**Electron affinity, ionisation energy and minimum direct gap of films that contain tellurium**

This table gives electron affinity, ionisation energy and minimum direct gap for 10 films that contain tellurium. The values are not measured. They were calculated with PBEsol, using GPAW 26.7.0 with local orbitals. The crystal structures were relaxed beforehand with a different method, r2SCAN.

```
crystal            crystal structure    film  electron affinity (eV)  ionisation energy (eV)  minimum direct gap (eV)
Zn5Te4Se(010)                     Cm   8.5 Å                   3.467                     5.3                      1.8
PbTe(010)                  NiAs type  11.6 Å                   4.226                     4.6                      0.4
RbInTe2(101)                  I4/mcm   5.6 Å                   2.507                     4.4                      2.0
ZnHgTeSe(11-20)                 P3m1   8.6 Å                   4.318                     5.5                      1.1
YTeCl(11-20)                  P6_3mc   8.5 Å                   3.511                     5.3                      1.9
Sc2GeTe4(100)                  I-4m2   5.8 Å                   4.213                     5.0                      1.2
Ge2BiSbTe5(010)                   Cm   6.1 Å                   3.620                     4.5                      0.9
SnPbTe2(110)                  P4/mmm   9.5 Å                   3.771                     4.2                      0.4
ZnCd2Te2Se(010)                 Imm2   6.6 Å                   4.028                     5.2                      1.2
GeSn2Te2Se(11-20)               P3m1   4.3 Å                   3.713                     4.6                      1.2
```

As a rule of thumb for this table, the larger the minimum direct gap, the smaller the electron affinity. Not every pair of crystals follows it. Sc2GeTe4(100) and Ge2BiSbTe5(010) do not follow this tendency. Sc2GeTe4(100) has the larger minimum direct gap (1.2 eV against 0.9 eV), but its electron affinity is larger (4.213 eV against 3.620 eV). ZnHgTeSe(11-20) and SnPbTe2(110) break the tendency too. The minimum direct gap of ZnHgTeSe(11-20) is larger, at 1.1 eV compared with 0.4 eV for SnPbTe2(110), but its electron affinity is larger, at 4.318 eV compared with 3.771 eV.